Electron affinity, minimum direct gap and surface energy for a set of films that contain aluminium

This table holds calculated electron affinity, minimum direct gap and surface energy for 20 films that contain aluminium. The calculations used r2SCAN and were run in VASP.

```
crystal            crystal structure    film  electron affinity (eV)  minimum direct gap (eV)  surface energy (J/m²)
GaAlN2(100)                    P-4m2  11.0 Å                     3.3                    2.682                    2.3
Li3Al2GaO6(010)                 C2/m   8.5 Å                     2.2                    4.133                    2.2
Sc2AlN3(001)                    C2/m  17.7 Å                     2.6                    1.265                    2.2
Ga3AlN4(010)                      Cm   6.3 Å                     3.6                    2.441                    2.1
Al2GaInN4(010)                    Cm   4.8 Å                     4.0                    1.425                    2.0
Al3InN4(010)                      Cm   8.0 Å                     3.6                    1.975                    2.0
CaLaAlO4(100)                   I4mm   9.3 Å                     1.4                    3.195                    1.5
Al2PN(010)                        Cm  10.4 Å                     3.0                    3.038                    1.1
Al4GaP5(100)                    Imm2   7.8 Å                     4.2                    1.794                    1.0
AlP(11-20)                  wurtzite  11.6 Å                     3.8                    2.227                    0.9
AlInP2(100)                    P-4m2  14.0 Å                     4.3                    1.755                    0.9
AlAs(11-20)                 wurtzite   6.0 Å                     4.4                    1.700                    0.8
AlSb(110)                zinc blende  13.1 Å                     4.1                    1.550                    0.7
AlInAs2(11-20)                  P3m1   6.2 Å                     4.3                    1.540                    0.6
AlGa2In2P5(11-20)                R3m   4.0 Å                     3.6                    2.388                    0.6
AlInSbP(11-20)                   R3m   8.5 Å                     3.9                    1.467                    0.6
Al2SbP(11-20)                    R3m  16.6 Å                     4.2                    1.216                    0.6
K2NaAlF6(110)                  Fm-3m   8.6 Å                     1.6                    6.322                    0.6
Al2InSb3(100)                   Imm2   6.7 Å                     4.7                    0.815                    0.6
Al2Ga3Sb4As(100)                Imm2   4.3 Å                     4.1                    1.055                    0.5
```

Of all crystals listed, K2NaAlF6(110) has the largest minimum direct gap (6.322 eV) and Al2InSb3(100) the smallest (0.815 eV). A larger minimum direct gap tends to go with a smaller electron affinity. This is a tendency, not a strict rule.

Al4GaP5(100) and Sc2AlN3(001) go against this tendency. Al4GaP5(100) has the larger minimum direct gap of the two (1.794 eV against 1.265 eV). Yet its electron affinity is larger: 4.2 eV against 2.6 eV. AlAs(11-20) is another exception. It has the larger minimum direct gap (1.700 eV against 1.055 eV for Al2Ga3Sb4As(100)), but its electron affinity is larger: 4.4 eV against 4.1 eV. The mean minimum direct gap is 1.221 eV for crystals that contain antimony, of which there are 5. For the rest it is 2.525 eV.